Density and volume per atom of crystals that contain niobium

For 13 crystals that contain niobium, the table reports the density and volume per atom, computed at the PET-OMat-S level in UPET. The column of mean atomic mass is computed from composition, not from the calculations.

| crystal | structure | density (g/cm³) | volume per atom (Å³) | mean atomic mass (u) |
|---|---|---|---|---|
| Li7NbO6 | R3 | 2.970 | 9.485 | 17.0 |
| TiNbSi4 | Amm2 | 4.758 | 14.723 | 42.2 |
| ZrTi2NbSi4 | Pm | 5.166 | 15.760 | 49.0 |
| ZrNbMo2Si4 | Pmmm | 6.397 | 15.847 | 61.0 |
| Zr2NbN3 | I4/mmm | 7.450 | 11.790 | 52.9 |
| Nb5C2N3 | C2/m | 7.813 | 11.277 | 53.1 |
| TiNbCu4 | Amm2 | 7.930 | 13.784 | 65.8 |
| TaNb7C8 | P2/m | 8.440 | 11.404 | 58.0 |
| Ta2NbMoP4 | P3m1 | 8.963 | 15.624 | 84.3 |
| Zr2Hf2NbVN6 | P3m1 | 9.402 | 11.293 | 63.9 |
| NbWMo | P3m1 | 12.399 | 16.638 | 124.2 |
| NbW | P4/mmm | 13.120 | 17.514 | 138.4 |
| Ti2TaNbW4 | P2/m | 13.768 | 16.658 | 138.1 |

A higher mean atomic mass goes, for most of the crystals, with a larger volume per atom. One case that departs from this is Zr2Hf2NbVN6, whose mean atomic mass of 63.9 u exceeds the 49.0 u of ZrTi2NbSi4, while its volume per atom of 11.293 Å³ is smaller than the 15.760 Å³ of ZrTi2NbSi4.

Another exception is found for Nb5C2N3 and TiNbSi4. Of the two, Nb5C2N3 has the higher mean atomic mass, at 53.1 u against 42.2 u, while its volume per atom (11.277 Å³) is smaller than that of TiNbSi4 (14.723 Å³). Of the crystals listed, NbW has the largest volume per atom (17.514 Å³) and Li7NbO6 the smallest (9.485 Å³).